**Table of band gaps: crystals of space group I-42d**

Calculated with PBEsol0 in VASP 6.6.1, the band gaps of 7 crystals of space group I-42d are listed here. Before these calculations, all structures had been relaxed with r2SCAN. Unlike the other columns, mean atomic mass is taken from the formula, not calculated.

```
crystal	band gap (eV)	mean atomic mass (u)
InAgSe2	1.471	95.16
LiInTe2	2.774	94.24
SiO2	8.461	20.03
AgInTe2	1.423	119.47
CdSnP2	1.659	73.27
AlCuSe2	2.870	62.12
InCuTe2	1.449	108.39
```

Where the mean atomic mass is higher, the band gap is mostly smaller. An exception is LiInTe2. Its mean atomic mass, 94.24 u, is higher than that of CdSnP2, 73.27 u, but its band gap, 2.774 eV, is larger than the 1.659 eV of CdSnP2. At the ends of the band gap range stand AgInTe2, with 1.423 eV, and SiO2, with 8.461 eV.